Calculated with r2SCAN in VASP 6.6.1, the surface energy and band gap of 15 films that contain tellurium are collected in the table below.

```
crystal            crystal structure    film  surface energy (J/m²)  band gap (eV)
Hg2TeSe(11-20)                   R3m   4.6 Å                  0.116          1.450
K2Te(111)               antifluorite  14.3 Å                  0.161          2.546
CdHg2Te2Se(11-20)               P3m1   6.9 Å                  0.209          1.259
GeSnTe2(010)                      Cm  12.9 Å                  0.251          0.811
Cd3TeSe2(10-10)               P6_3mc   3.8 Å                  0.252          1.896
Zn2TeS(11-20)                    R3m   8.1 Å                  0.258          2.327
Ge2SnTe2Se(11-20)               P3m1   8.4 Å                  0.261          0.936
Cd4TeSeS2(010)                    Cm   8.6 Å                  0.295          1.965
FePdTe2(11-20)                 P-3m1   8.0 Å                  0.351          0.000
Ag4TeSe5(110)                   I4/m  12.3 Å                  0.408          0.000
Pd2Te3(10-10)                    R-3   8.1 Å                  0.484          0.000
Cd2TeSe(100)                  P4/nmm   6.2 Å                  0.549          0.000
ZrGeTe4(110)                  Cmc2_1  11.6 Å                  0.584          0.618
LaTe(110)                  rock salt  13.6 Å                  0.742          0.000
La2SbTe3(100)                 P4/nmm  11.1 Å                  0.754          0.000
```

As the surface energy increases, the band gap mostly decreases. Compare Cd4TeSeS2(010) with GeSnTe2(010): the surface energy is 0.295 J/m² against 0.251 J/m², while the band gap is 1.965 eV against 0.811 eV, so Cd4TeSeS2(010) has the larger band gap despite the higher surface energy. Of all entries, La2SbTe3(100) reaches the highest surface energy (0.754 J/m²) and Hg2TeSe(11-20) the lowest (0.116 J/m²).